# The longitudinal speed of sound, density and transverse speed of sound of crystals that contain sulfur

Calculations with PBEsol in VASP 6.6.1 give the longitudinal speed of sound, density and transverse speed of sound of the 9 crystals that contain sulfur listed below.

| crystal | structure | longitudinal speed of sound (km/s) | density (g/cm³) | transverse speed of sound (km/s) |
|---|---|---|---|---|
| Pb4TeSe2S | C2/m | 3.306 | 8.245 | 1.863 |
| SnS | Pnma | 3.656 | 5.346 | 2.149 |
| Ba2Ca2BiSbS | I4mm | 3.737 | 4.911 | 2.205 |
| MgPb3S4 | Pm-3m | 4.026 | 6.666 | 2.274 |
| ZnCuS2 | P-4m2 | 5.153 | 4.447 | 2.330 |
| Zn4TeSe2S | Pmm2 | 4.392 | 5.254 | 2.335 |
| La3PbS4 | Pm-3m | 4.525 | 6.290 | 2.412 |
| AlGa3S6 | R3 | 6.029 | 4.013 | 3.035 |
| SO3 | R-3c | 10.419 | 4.279 | 7.008 |

As a rule, though not without exceptions, a higher density goes with a lower longitudinal speed of sound in this table. Compare La3PbS4 with Ba2Ca2BiSbS: a higher density for La3PbS4 (6.290 g/cm³ against 4.911 g/cm³) comes with a higher longitudinal speed of sound (4.525 km/s against 3.737 km/s). MgPb3S4 and SnS also break the trend. The density of MgPb3S4 is higher (6.666 g/cm³ vs. 5.346 g/cm³), but its longitudinal speed of sound is higher (4.026 km/s vs. 3.656 km/s). Among the 3 crystals that contain lead, the mean density is 7.067 g/cm³. The other crystals give a mean of 4.708 g/cm³.